# Computed bulk modulus and elastic constant C33 for crystals of three elements

The table lists the calculated bulk modulus and elastic constant C33 of 19 crystals of three elements. All values were obtained with r2SCAN+D3(BJ) in the unnamed plane-wave code.

| crystal | bulk modulus (GPa) | C33 (GPa) |
|---|---|---|
| NbMoS4 (P-6m2) | 57.73 | 58.0 |
| NbTeSe (P-3m1) | 38.61 | 41.4 |
| ScInN2 (P3m1) | 144.69 | 161.1 |
| Cd3TeS2 (I-4m2) | 54.68 | 61.6 |
| YIO (P4/nmm) | 35.75 | 29.9 |
| ScGaN2 (P3m1) | 164.55 | 208.2 |
| Ga2TeSe (P-6m2) | 28.00 | 29.1 |
| In2TeSe (R3m) | 23.97 | 28.6 |
| Zn3TeS2 (I-4m2) | 69.15 | 90.8 |
| ScSiSe3 (P-31m) | 31.42 | 32.8 |
| MoSiSn (P3_212) | 174.15 | 352.8 |
| YTlO3 (R32) | 142.96 | 165.6 |
| Al3AsP2 (P3m1) | 87.74 | 173.6 |
| Mo4TeS7 (P3m1) | 57.29 | 54.0 |
| WMoS4 (P-6m2) | 61.12 | 54.1 |
| InAgS2 (I-42d) | 62.02 | 71.1 |
| GaInN2 (R-3m) | 214.84 | 452.2 |
| WMoSe4 (P-6m2) | 52.55 | 52.6 |
| SeCO (R3m) | 6.79 | 32.4 |

In general, a higher bulk modulus is accompanied by a higher elastic constant C33. This trend is not followed by ScInN2 and Al3AsP2. For ScInN2, the bulk modulus is 144.69 GPa and the elastic constant C33 is 161.1 GPa, while for Al3AsP2 they are 87.74 GPa and 173.6 GPa. Thus the bulk modulus of ScInN2 is higher, but its elastic constant C33 is lower. A further exception is found for Ga2TeSe and SeCO: Ga2TeSe has the higher bulk modulus of the two (28.00 GPa against 6.79 GPa), yet its elastic constant C33 (29.1 GPa) is lower than that of SeCO (32.4 GPa). Of the crystals listed, GaInN2 has the highest bulk modulus (214.84 GPa) and SeCO the lowest bulk modulus (6.79 GPa). The 3 crystals that contain nitrogen have a mean bulk modulus of 174.69 GPa, whereas the mean for the remaining crystals is 61.50 GPa.